**Computed ionisation energy and minimum direct gap for sheets that contain tellurium**

The following table gives ionisation energy and minimum direct gap for 8 sheets that contain tellurium. The values were obtained from PBE+D4 calculations performed with VASP. The structures used here are those obtained from an earlier relaxation with PBE+D3(BJ).

```
crystal           form  ionisation energy (eV)  minimum direct gap (eV)
GaTe          3 layers                   4.694                      1.1
CuTe2Cl       2 layers                   5.028                      0.7
Ga2TeSe       4 layers                   4.712                      0.7
Bi4Te3Se3     2 layers                   5.237                      0.6
BiSbTe3       2 layers                   4.790                      0.5
Sb2Te3        2 layers                   4.647                      0.4
Bi2Sb2Te3Se3  2 layers                   4.989                      0.4
Bi2Te2Se      3 layers                   5.000                      0.4
```

The 3 crystals that contain antimony have a mean minimum direct gap of 0.4 eV, compared with 0.7 eV for the rest. Within this set, the ionisation energy shows no consistent dependence on the minimum direct gap.